# Table of minimum direct gap, volume per atom and formation energy for crystals with the half-Heusler structure

For 11 crystals with the half-Heusler structure, the table reports the minimum direct gap, volume per atom and formation energy as calculated with LDA in GPAW. Volumes from LDA tend to come out slightly smaller than measured ones, which makes the densities slightly too high.

| crystal | minimum direct gap (eV) | volume per atom (Å³) | formation energy (eV/atom) |
|---|---|---|---|
| CsKO | 2.47 | 23.789 | -1.214 |
| TiPtSi | 1.68 | 16.280 | -0.978 |
| TiCoAs | 2.16 | 13.819 | -0.966 |
| LuNiSb | 1.30 | 18.946 | -0.948 |
| HfNiSi | 1.05 | 15.270 | -0.881 |
| HfNiGe | 1.18 | 15.734 | -0.838 |
| HfNiSn | 1.07 | 17.785 | -0.733 |
| TiNiSn | 1.20 | 16.293 | -0.636 |
| LiAgTe | 0.32 | 21.205 | -0.549 |
| LiZnAs | 0.76 | 16.313 | -0.520 |
| TiAlAu | 0.77 | 17.930 | -0.511 |

No clear pattern connects the formation energies in this table with the volumes per atom. The volume per atom climbs steadily along HfNiSi 15.270 Å³, HfNiGe 15.734 Å³, HfNiSn 17.785 Å³, where a single element descends its group.